Computed density, Debye temperature and Poisson's ratio for crystals of space group P-6m2

For 12 crystals of space group P-6m2, the table gives the density, Debye temperature and Poisson's ratio as obtained from PET-MAD-S 1.6 calculations carried out with UPET 0.3.1.

```
crystal     density (g/cm³)  elastic Debye temperature (K)  Poisson's ratio
TaNbN2               11.787                         589.68           0.2139
TaMo3As4              9.667                         458.67           0.2121
Ta4NbP5              10.235                         433.89           0.2244
KSn2AsBr2             4.563                         193.75           0.2853
Ba2Ag2BiSb            6.987                         202.04           0.2145
KSnPBr2               3.644                         205.47           0.2900
NbRuGe                9.556                         343.08           0.3522
Tl3Br2Cl              6.234                         107.42           0.3343
W2SiGe               12.631                         445.10           0.2316
BaAlGe                4.632                         301.27           0.2129
TaNb2CN2             10.145                         649.08           0.2039
Ag2SnBi               9.566                          73.02           0.4721
```

As a rule, though not always, a crystal with a higher Debye temperature also has a higher density. The trend does not hold for KSnPBr2 and Ag2SnBi. With 205.47 K, KSnPBr2 has the higher Debye temperature (against 73.02 K for Ag2SnBi), but its density is lower: 3.644 g/cm³ against 9.566 g/cm³. A further exception is found for TaNb2CN2 and W2SiGe. The Debye temperature of TaNb2CN2 is higher (649.08 K against 445.10 K), yet its density is lower (10.145 g/cm³ against 12.631 g/cm³).